### Table of maximum atomic spin moment and volume per atom for crystals of space group I4_1/a

Below are the maximum atomic spin moment and volume per atom of 12 crystals of space group I4_1/a. The calculations used PBE as implemented in VASP. The mean atomic mass is not a calculated result. It follows directly from the formula.

```
crystal   mean atomic mass (u)  max. spin moment of an atom (μB)  volume per atom (Å³)
MnZnF4                    32.7                              4.60                 12.20
Mn4SiP8                   38.1                              1.20                 15.38
Mn4GeP8                   41.6                              1.15                 15.83
ZrCo2H4                   30.4                              1.14                  7.59
CaNi2O4                   31.6                              0.71                 11.68
KRuO4                     34.0                              0.51                 18.06
Mn4GaP8                   41.3                              0.17                 14.81
Ni4SiGe8                  64.9                              0.00                 16.64
Co4SiP8                   39.4                              0.00                 14.16
Co4SnP8                   46.3                              0.00                 15.37
Ni4SiAs8                  66.3                              0.00                 17.11
Co4GeP8                   42.8                              0.00                 14.59
```

Averaged over the 4 crystals that contain manganese, the maximum atomic spin moment is 1.78 μB. For the rest it is 0.29 μB. The maximum atomic spin moment and the mean atomic mass tend to move in opposite directions: a larger maximum atomic spin moment usually comes with a lower mean atomic mass. Mn4SiP8 and CaNi2O4 go against this tendency. Mn4SiP8 has the larger maximum atomic spin moment (1.20 μB against 0.71 μB), yet its mean atomic mass is higher: 38.1 u against 31.6 u. Mn4GeP8 is another exception: it has the larger maximum atomic spin moment (1.15 μB against 0.51 μB for KRuO4), yet its mean atomic mass is higher (41.6 u against 34.0 u).